For 8 crystals of space group R3 we calculated the minimum direct gap, density, effective electron mass and volume per atom with PBEsol in VASP. The values are set out in the following table.

```
crystal      minimum direct gap (eV)  density (g/cm³)  electron mass (mₑ)  volume per atom (Å³)
Al4GaBi3O12                      2.6             7.82                 0.6                10.579
ScGaO3                           4.0             4.89                 0.5                11.057
MgZrCdGeO6                       3.1             5.90                 0.4                11.155
ScGa5N6                          2.2             5.60                 0.2                11.811
MgZn2O3                          1.4             4.74                 0.2                11.857
Y3Sc2In3O12                      3.1             5.72                 0.4                12.974
PbSb2O6                          1.5             6.85                 1.1                14.726
Sn3TeSe3S2                       0.6             5.57                 0.3                25.997
```

Broadly, volume per atom and minimum direct gap move in opposite directions: where the volume per atom is larger, the minimum direct gap is usually smaller. This does not hold for every pair. Y3Sc2In3O12 has the larger volume per atom (12.974 Å³ against 11.811 Å³ for ScGa5N6), yet its minimum direct gap is larger: 3.1 eV against 2.2 eV.